Below are calculated values of the band gap, electron affinity and ionisation energy for 8 films that contain oxygen, obtained with PBE0 in the unnamed plane-wave code. The crystal structures had been relaxed beforehand with r2SCAN.

| crystal | crystal structure | film | band gap (eV) | electron affinity (eV) | ionisation energy (eV) |
|---|---|---|---|---|---|
| Sr2GaSbO6(100) | I4/m | 11.0 Å | 3.32 | 4.1 | 7.413 |
| Zn2SiO4(010) | Pbam | 14.0 Å | 4.57 | 2.4 | 6.968 |
| KSbO3(10-11) | R-3 | 18.2 Å | 5.04 | 1.3 | 6.299 |
| YPO4(110) | I4_1/amd | 7.3 Å | 7.03 | 1.8 | 8.849 |
| NbAlO4(010) | Pbcn | 5.6 Å | 6.24 | 2.7 | 8.933 |
| SrBiClO2(100) | Cmcm | 11.4 Å | 3.58 | 3.6 | 7.209 |
| CdSnO3(11-20) | R-3 | 11.0 Å | 3.30 | 4.9 | 8.167 |
| ZrSO(101) | P4/nmm | 9.3 Å | 2.97 | 3.4 | 6.402 |

YPO4(110) stands out with the largest band gap, 7.03 eV, whereas the smallest value, 2.97 eV, is found for ZrSO(101). There is a general tendency for the electron affinity to be smaller where the band gap is larger. Sr2GaSbO6(100) and ZrSO(101) run against this tendency. Although the band gap of Sr2GaSbO6(100) is larger, 3.32 eV as against 2.97 eV, its electron affinity (4.1 eV) is larger than that of ZrSO(101) (3.4 eV).